Using VASP 6.6.1 with MS2, we obtained the ionisation energy, electron affinity and minimum direct gap of 11 films that contain oxygen, listed below. The geometries used here come from earlier relaxations with r2SCAN.

\begin{tabular}{lrrrrr}
\hline
crystal & crystal structure & film & ionisation energy (eV) & electron affinity (eV) & minimum direct gap (eV) \\
\hline
MgSb2O6(100) & P4\_2/mnm & 7.1 Å & 8.386 & 6.184 & 2.224 \\
NaMoO3F(010) & P2\_1/m & 7.4 Å & 8.309 & 4.897 & 3.422 \\
GeSnO4(001) & I4\_1/a & 10.7 Å & 8.056 & 6.394 & 1.728 \\
SnO2(0001) & P3\_221 & 6.3 Å & 7.914 & 6.273 & 1.724 \\
YAsO4(110) & I4\_1/amd & 10.0 Å & 7.768 & 3.756 & 4.012 \\
HfO2(001) & Pbca & 5.0 Å & 7.473 & 3.995 & 3.515 \\
HfSnO4(100) & Cmmm & 10.2 Å & 7.367 & 5.958 & 1.509 \\
Al2O3(100) & C2/m & 11.6 Å & 7.043 & 2.175 & 5.019 \\
SiO2(100) & P4\_12\_12 & 10.1 Å & 6.861 & 4.102 & 2.759 \\
NaNO2(010) & Imm2 & 10.8 Å & 6.604 & 4.162 & 2.493 \\
TaVO5(010) & P2\_1/m & 9.3 Å & 6.506 & 5.121 & 1.398 \\
\hline
\end{tabular}

Among these crystals, Al2O3(100) has the largest minimum direct gap (5.019 eV) and TaVO5(010) the smallest (1.398 eV). Crystals with a larger electron affinity tend to have a smaller minimum direct gap.

An exception appears for GeSnO4(001) and TaVO5(010), where GeSnO4(001) has the larger electron affinity (6.394 eV against 5.121 eV) but a larger minimum direct gap (1.728 eV against 1.398 eV). For the 3 crystals that contain tin, the minimum direct gap averages 1.654 eV. The other crystals average 3.105 eV.